# Crystals of three elements: band gaps

For 11 crystals of three elements we tabulate the band gaps. These are computed results, obtained with PBEsol+D3 using SIESTA. Before these calculations, the structures were relaxed using PBE+D3(BJ), which is not the method used for the values here. The mean atomic mass is simply read off from the formula of each crystal, not obtained from the calculations. With PBEsol+D3, calculated band gaps tend to fall below the measured values.

| crystal | band gap (eV) | mean atomic mass (u) |
|---|---|---|
| Cd3Sn5O8 (P4mm) | 0.0 | 66.17 |
| Zn3Sn5O8 (P4mm) | 0.0 | 57.36 |
| Ga2TeSe (P-6m2) | 0.0 | 86.50 |
| Bi3SbTe6 (Pm) | 0.2 | 151.43 |
| BiSbS3 (C2/m) | 0.2 | 85.38 |
| GaIn3Se4 (P3m1) | 0.3 | 91.26 |
| Ga4Se3S (P3m1) | 0.9 | 68.48 |
| Mg3Sn5O8 (P4mm) | 1.0 | 49.65 |
| ZnGa2S4 (spinel) | 1.3 | 47.58 |
| AlB3N4 (Imm2) | 2.9 | 14.43 |
| Mg3H4O5 (P-3m1) | 4.0 | 13.08 |

As a general trend, a crystal with a larger band gap tends to have a lower mean atomic mass. The trend does not hold for GaIn3Se4 and Cd3Sn5O8. Although the band gap of GaIn3Se4 is larger (0.3 eV against 0.0 eV), its mean atomic mass of 91.26 u is higher than the 66.17 u of Cd3Sn5O8. A further exception is Bi3SbTe6, which has a larger band gap than Zn3Sn5O8 (0.2 eV compared with 0.0 eV) but a higher mean atomic mass (151.43 u compared with 57.36 u).